Computed elastic constant C12, elastic constant C13, shear modulus and elastic constant C33 of selected crystals that contain silver

The elastic constant C12, elastic constant C13, shear modulus and elastic constant C33 of 8 crystals that contain silver were calculated with EAM, using LAMMPS, and are collected in the table.

| crystal | structure | C12 (GPa) | C13 (GPa) | shear modulus (GPa) | C33 (GPa) |
|---|---|---|---|---|---|
| Co2CuAg | P3m1 | 120 | 93.45 | 40.4 | 233 |
| Co4Cu3Ag | I4/mmm | 121 | 113.93 | 45.1 | 154 |
| CuAg | P4/mmm | 71 | 109.79 | 46.1 | 149 |
| Ag2Au3Pt | P4mm | 101 | 124.42 | 32.6 | 149 |
| Al3CuAg | R3m | 82 | 72.84 | 33.5 | 145 |
| Ag6AuPd | P4/mmm | 100 | 99.87 | 35.5 | 138 |
| CoCu2Ag | I4/mmm | 116 | 115.11 | 27.6 | 135 |
| Al6Ag | R-3 | 72 | 69.06 | 26.2 | 130 |

The shear modulus ranges from 26.2 GPa for Al6Ag to 46.1 GPa for CuAg. The data show a tendency for the shear modulus to be higher in crystals whose elastic constant C33 is higher. Co2CuAg and CuAg run counter to this trend. The elastic constant C33 is 233 GPa for Co2CuAg and 149 GPa for CuAg, whereas the shear modulus is 40.4 GPa and 46.1 GPa, so that the shear modulus of Co2CuAg is lower despite its higher elastic constant C33. Ag2Au3Pt and Ag6AuPd do not follow the tendency either. The elastic constant C33 of Ag2Au3Pt (149 GPa) is higher than that of Ag6AuPd (138 GPa), and the shear modulus of Ag2Au3Pt (32.6 GPa) is nevertheless lower than that of Ag6AuPd (35.5 GPa). Averaged over the 5 crystals that contain copper, the shear modulus is 38.5 GPa. For the remaining crystals, the mean is 31.4 GPa.